Table of maximum shift of a host atom and outward shift of the neighbours for point defects in crystals that contain antimony

The table below gives the maximum shift of a host atom and outward shift of the neighbours of 12 point defects in crystals that contain antimony, which I calculated with PBEsol in VASP 6.6.1.

```
crystal       crystal structure                                                                 defect  max. shift of a host atom (Å)  mean outward shift of neighbours (Å)
Ga3In2Sb2As3                R3m                             As vacancy (site 3 of 3), cell of 29 atoms                          1.210                                -0.480
Al6GaSb7                  I-4m2                             Sb vacancy (site 1 of 4), cell of 27 atoms                          1.209                                -0.253
AlIn7Sb2As6                  Pm                             As vacancy (site 6 of 6), cell of 31 atoms                          0.695                                -0.119
AlGaInSb3                  Imm2                                           In vacancy, cell of 29 atoms                          0.496                                -0.456
RbMnSb                   P4/nmm  Rb vacancy, −1.5% biaxial strain in the (001) plane, cell of 23 atoms                          0.143                                -0.034
AlInSbP                    Pmm2                                    Al-on-In antisite, cell of 32 atoms                          0.133                                -0.132
Al5InSb3As3                P3m1                      Al-on-Sb antisite (site 3 of 3), cell of 36 atoms                          0.130                                -0.072
PdSb                  NiAs type                                           Pd vacancy, cell of 31 atoms                          0.123                                -0.058
Sc2Ni2BiSb                  R3m                     Ni-on-Sc antisite (10-fold site), cell of 24 atoms                          0.116                                -0.014
LaCeSb2Te2                 P4mm                                    La-on-Ce antisite, cell of 24 atoms                          0.054                                 0.040
ScNiSb             half-Heusler                                           Sc vacancy, cell of 23 atoms                          0.050                                 0.015
LaSbTe                   P4/nmm                                    Sb-on-Te antisite, cell of 24 atoms                          0.032                                 0.009
```

I see a general tendency for the outward shift of the neighbours to decrease as the maximum shift of a host atom increases. The Rb vacancy in RbMnSb and the Al-on-Sb antisite in Al5InSb3As3 go against this: the Rb vacancy in RbMnSb has the larger maximum shift of a host atom of the two (0.143 Å against 0.130 Å), yet its outward shift of the neighbours is larger (-0.034 Å against -0.072 Å). I find the largest value of maximum shift of a host atom for the As vacancy in Ga3In2Sb2As3, 1.210 Å, and the smallest for the Sb-on-Te antisite in LaSbTe, 0.032 Å.